**How point defects in crystals that contain titanium compare in outward shift of the neighbours, defect formation energy and density of states near the Fermi level**

For 12 point defects in crystals that contain titanium, we calculate the outward shift of the neighbours, defect formation energy and density of states near the Fermi level with PBEsol, running the calculations in the unnamed plane-wave code, and collect the results in the table below.

```
crystal    crystal structure                                                       defect  mean outward shift of neighbours (Å)  defect formation energy (eV)  DOS within 0.4 eV of the Fermi level (states/eV per atom)
HfTi2VO8                Cmm2                    O vacancy (site 4 of 4), cell of 23 atoms                                  0.38                         3.667                                                      0.316
Hf2Ti3CN4               R-3m            Hf-on-Ti antisite (site 1 of 2), cell of 40 atoms                                  0.04                         0.015                                                      0.341
TiVC2                 P4/mmm           C vacancy (next to 4 Ti and 2 V), cell of 31 atoms                                  0.09                         0.385                                                      0.385
Ti5NbN6                 C2/m            Nb-on-Ti antisite (site 1 of 3), cell of 36 atoms                                  0.04                         1.479                                                      0.418
TiAlO3                   R3c                          Ti-on-Al antisite, cell of 40 atoms                                  0.15                        −0.799                                                      0.418
Ti3AlN4                 P3m1                                 Al vacancy, cell of 31 atoms                                  0.33                         2.707                                                      0.427
Ti3VSi2C2               P3m1                   C vacancy (next to 6 Ti), cell of 31 atoms                                  0.05                         2.738                                                      0.534
HfTiN                   Cmmm          N vacancy (next to 2 Hf and 4 Ti), cell of 23 atoms                                  0.04                         4.404                                                      0.575
Ti3NbSi4                Pmmm  Nb-on-Ti antisite (next to 8 Si and 4 Ti), cell of 32 atoms                                  0.02                         0.373                                                      0.603
TiPtSi2                   Pm         Pt vacancy (next to 4 Pt and 6 Si), cell of 31 atoms                                 −0.07                         2.204                                                      0.639
Ti3Al5Co4                 Pm            Al-on-Ti antisite (site 2 of 3), cell of 24 atoms                                  0.00                         0.704                                                      0.683
TiNb2Mo4                Fmm2                                 Ti vacancy, cell of 27 atoms                                 −0.01                         3.068                                                      0.844
```

The O vacancy in HfTi2VO8 has the largest outward shift of the neighbours in the table, 0.38 Å, while the Pt vacancy in TiPtSi2 has the smallest, −0.07 Å. Sort the crystals by density of states near the Fermi level, and their outward shifts of the neighbours mostly run the other way.

With a density of states near the Fermi level of 0.427 states/eV per atom, the Al vacancy in Ti3AlN4 outranks the Hf-on-Ti antisite in Hf2Ti3CN4 at 0.341 states/eV per atom. Its outward shift of the neighbours, however, comes out larger: 0.33 Å for the Al vacancy in Ti3AlN4 against 0.04 Å for the Hf-on-Ti antisite in Hf2Ti3CN4. Among the crystals, 3 contain silicon. Their mean outward shift of the neighbours is 0.00 Å, against 0.12 Å for all the others.

All defects here carry no charge, and their energies assume that atoms are exchanged with the pure elements.